# Volume per atom, net spin moment per atom outside the frozen 4f shells and formation energy for a set of crystals of space group P-6

This table holds 10 crystals of space group P-6. For each one it gives the volume per atom, net spin moment per atom outside the frozen 4f shells and formation energy, as calculated with PBE in VASP 6.6.1.

\begin{tabular}{lrrr}
\hline
crystal & volume per atom (Å³) & net moment per atom, without frozen 4f (μB) & formation energy (eV/atom) \\
\hline
Nd2Ni12P7 & 12.7 & 0.000 & -0.753 \\
Pr7In6Ni5Ge3 & 22.8 & 0.000 & -0.596 \\
Tb2Ni12As7 & 13.8 & 0.000 & -0.535 \\
Dy2Ni12As7 & 13.8 & 0.000 & -0.534 \\
ErTmCo12P7 & 11.9 & 0.233 & -0.821 \\
Er2Co12P7 & 11.9 & 0.234 & -0.820 \\
Tb2Co12P7 & 12.0 & 0.239 & -0.809 \\
Tm2Co12As7 & 13.3 & 0.265 & -0.459 \\
Tm2Mn3Rh9As7 & 15.9 & 0.495 & -0.647 \\
Sm2Mn12P7 & 13.0 & 0.757 & -0.681 \\
\hline
\end{tabular}

Crystals with a higher formation energy mostly have a larger volume per atom as well. There are exceptions. Among the departures from this tendency is Tm2Co12As7. Its formation energy of −0.459 eV/atom exceeds the −0.596 eV/atom of Pr7In6Ni5Ge3, whereas its volume per atom (13.3 Å³) is smaller than the 22.8 Å³ found for Pr7In6Ni5Ge3. The formation energy is highest for Tm2Co12As7 (−0.459 eV/atom) and lowest for ErTmCo12P7 (−0.821 eV/atom).